Calculated here with PBE in GPAW: change in volume per atom and maximum gap near the Fermi level of 9 point defects in crystals that contain cadmium, one row per crystal.

<table>
<tr><th>crystal</th><th>crystal structure</th><th>defect</th><th>change in volume (%)</th><th>max. gap near the Fermi level (eV)</th></tr>
<tr><td>MgCdSe2</td><td>P6_3mc</td><td>25% Br</td><td>12.031</td><td>0.8</td></tr>
<tr><td>Zn2Cd3Te5</td><td>Imm2</td><td>10% Cl</td><td>2.267</td><td>0.5</td></tr>
<tr><td>Zn2CdSe3</td><td>P3m1</td><td>Cl-doped, cell of 24 atoms</td><td>2.196</td><td>0.6</td></tr>
<tr><td>MgZn2CdS4</td><td>R3m</td><td>Ga-doped, cell of 32 atoms</td><td>1.461</td><td>1.2</td></tr>
<tr><td>CdF2</td><td>fluorite</td><td>In-doped, cell of 24 atoms</td><td>0.951</td><td>2.6</td></tr>
<tr><td>MgZn2Cd3S6</td><td>P3m1</td><td>In-doped, cell of 36 atoms</td><td>0.908</td><td>1.1</td></tr>
<tr><td>MgZnCdS3</td><td>P3m1</td><td>Hg-doped, cell of 36 atoms</td><td>0.234</td><td>1.4</td></tr>
<tr><td>ZnCdTe2</td><td>P3m1</td><td>25% Mn, +2% biaxial strain in the (0001) plane</td><td>0.115</td><td>0.6</td></tr>
<tr><td>Cd2HgS3</td><td>P3m1</td><td>Ga-doped, cell of 24 atoms</td><td>-0.753</td><td>0.5</td></tr>
</table>

Across these crystals, change in volume per atom and maximum gap near the Fermi level do not follow each other in any evident way.